**Crystals of space group C2 that contain oxygen: calculated mean nearest-neighbour distance, effective hole mass, minimum direct gap and density**

This table gathers calculated values of the mean nearest-neighbour distance, effective hole mass, minimum direct gap and density for 10 crystals of space group C2 that contain oxygen. All of them come from r2SCAN calculations run in VASP.

| crystal | mean nearest-neighbour distance (Å) | hole mass (mₑ) | minimum direct gap (eV) | density (g/cm³) |
|---|---|---|---|---|
| LaYTa2O8 | 1.977 | 1.986 | 4.71 | 7.6 |
| SiGe3O8 | 1.694 | 2.693 | 4.48 | 3.6 |
| YInSi2O7 | 1.730 | 2.523 | 4.35 | 4.5 |
| Y3Sc3Ta2O14 | 2.045 | 1.779 | 4.20 | 6.0 |
| Y3Ta2Al3O14 | 1.854 | 2.525 | 4.02 | 5.1 |
| TaNbAl2O8 | 1.843 | 1.053 | 3.39 | 6.7 |
| ZnGe2SnO7 | 1.796 | 2.339 | 2.95 | 5.4 |
| WSnO5 | 1.902 | 3.119 | 2.83 | 7.6 |
| Cu5Ag3O4 | 1.897 | 0.564 | 0.55 | 6.6 |
| Cu5Au3O4 | 1.897 | 0.420 | 0.50 | 9.2 |

Of the crystals in the table, Cu5Au3O4 has the highest density, at 9.2 g/cm³, and SiGe3O8 the lowest density, at 3.6 g/cm³. As a broad tendency, the crystals with a higher density are also the ones with a larger mean nearest-neighbour distance, though not in every case. Not every pair fits the tendency. The density of Cu5Au3O4 (9.2 g/cm³) is higher than that of Y3Sc3Ta2O14 (6.0 g/cm³), but the mean nearest-neighbour distance of Cu5Au3O4, 1.897 Å, is smaller than the 2.045 Å found for Y3Sc3Ta2O14.